# On the minimum direct gap, ionisation energy and electron affinity of films with (11-20) faces that contain tellurium

This section records the minimum direct gap, ionisation energy and electron affinity calculated for 8 films with (11-20) faces that contain tellurium. All values came from PBE0@PBE calculations carried out in GPAW. The structures used here had previously been relaxed with PBEsol.

| crystal | crystal structure | film | minimum direct gap (eV) | ionisation energy (eV) | electron affinity (eV) |
|---|---|---|---|---|---|
| GeTe(11-20) | R3m | 4.2 Å | 1.600 | 4.955 | 3.5 |
| Ge2SnTe2Se(11-20) | P3m1 | 6.3 Å | 1.597 | 5.114 | 3.8 |
| NaSbTe2(11-20) | R-3m | 4.4 Å | 2.755 | 5.167 | 2.5 |
| NaBiTe2(11-20) | R3m | 7.9 Å | 2.212 | 5.709 | 3.5 |
| Cd2TeSe(11-20) | P3m1 | 6.7 Å | 3.143 | 6.457 | 3.3 |
| MgCdTe2(11-20) | P3m1 | 4.6 Å | 4.056 | 6.651 | 2.6 |
| Zn2TeS(11-20) | R3m | 4.0 Å | 4.359 | 6.750 | 2.4 |
| Li2Ga2TeS3(11-20) | – | 8 Å, Te at the surface | 3.395 | 6.788 | 3.4 |

The minimum direct gap ranged from 1.597 eV for Ge2SnTe2Se(11-20) to 4.359 eV for Zn2TeS(11-20). A higher ionisation energy was usually found in the crystals whose minimum direct gap was larger. Compared with Ge2SnTe2Se(11-20), GeTe(11-20) had a larger minimum direct gap, 1.600 eV against 1.597 eV, and yet a lower ionisation energy, 4.955 eV against 5.114 eV, contrary to the tendency.